Mean nearest-neighbour distance, density and band gap of crystals that contain aluminium

The table lists 19 crystals that contain aluminium with their mean nearest-neighbour distance, density and band gap. Every value comes from my r2SCAN+D3(BJ) calculations in VASP 6.6.1.

```
crystal,mean nearest-neighbour distance (Å),density (g/cm³),band gap (eV)
LaAlSe3 (cubic perovskite),2.647,5.72,0.00
Al2In2SbN3 (P3m1),2.073,5.68,0.00
AlGa2In5Te3Se5 (Pm),2.607,5.21,0.78
AlGa2InAs4 (R3m),2.461,5.06,0.76
AlIn4As3P2 (R3m),2.534,4.97,0.76
Al3In2Sb5 (R3m),2.691,4.89,1.09
AlSb (Pa-3),2.633,4.64,0.33
AlInSbP (R3m),2.479,4.51,0.57
AlGaBN3 (Cm),1.707,4.47,1.96
ScAlSe3 (P3m1),2.462,4.20,1.77
Al2AsN (P3m1),2.112,4.13,0.00
AlGaIn2P4 (P3m1),2.417,4.12,1.24
AlB3As2N6 (P3m1),1.756,3.80,0.00
Al6Te2Se3S (Cm),2.449,3.53,1.46
Al2InBN4 (Amm2),1.716,3.40,0.45
YAl2B3N6 (P-6m2),1.758,3.12,0.00
Al4C3 (R-3m),1.955,3.02,1.69
Al2GaBN4 (Amm2),1.669,2.94,2.36
Al2GaB3N6 (P-6m2),1.663,2.67,1.25
```

I get the highest density for LaAlSe3 (5.72 g/cm³) and the lowest density for Al2GaB3N6 (2.67 g/cm³). As far as I can see, density and mean nearest-neighbour distance tend to rise together here. I'd point out Al2In2SbN3 and AlInSbP as a counterexample. Al2In2SbN3 has a density of 5.68 g/cm³ and AlInSbP one of 4.51 g/cm³, while their mean nearest-neighbour distances are 2.073 Å and 2.479 Å, so the mean nearest-neighbour distance of Al2In2SbN3 is smaller. A further case is AlGaBN3 compared with Al6Te2Se3S. With 4.47 g/cm³ against 3.53 g/cm³, AlGaBN3 has a higher density, though its mean nearest-neighbour distance is smaller, at 1.707 Å for AlGaBN3 and 2.449 Å for Al6Te2Se3S. Take LaAlSe3 and Al2In2SbN3: the density hardly differs (5.72 g/cm³ against 5.68 g/cm³), while the mean nearest-neighbour distance goes from 2.647 Å to 2.073 Å.